Calculated minimum direct gap, mean nearest-neighbour distance and surface energy for films that contain oxygen

The table lists minimum direct gap, mean nearest-neighbour distance and surface energy for 8 films that contain oxygen. All values were calculated with PW91 in SIESTA 5.4.2.

```
crystal	crystal structure	film	minimum direct gap (eV)	mean nearest-neighbour distance (Å)	surface energy (J/m²)
BaO2(001)	I4/mmm	13.8 Å	2.49	1.9114	0.3
Al2O3(100)	C2/m	11.6 Å	4.41	1.8050	0.8
GeO2(0001)	P3_121	7.7 Å	2.44	1.7944	0.9
TiO2(001)	P4_2/mnm	5.9 Å	2.67	1.8019	1.0
SnO2(100)	rutile	12.0 Å	0.89	2.0895	1.1
Au2O3(010)	Fdd2	9.7 Å	0.20	2.0115	1.2
ZrSiO4(110)	F-43m	11.7 Å	1.17	1.6924	1.4
Mg2ZnO3(001)	Immm	13.6 Å	1.48	2.0876	2.2
```

The surface energy mostly runs against the minimum direct gap. A larger minimum direct gap tends to mean a lower surface energy. An example that breaks the trend is Mg2ZnO3(001), whose minimum direct gap of 1.48 eV is larger than the 0.89 eV of SnO2(100), but whose surface energy of 2.2 J/m² is higher than the 1.1 J/m² of SnO2(100). For minimum direct gap, the top value is 4.41 eV, for Al2O3(100). The bottom value is 0.20 eV, for Au2O3(010).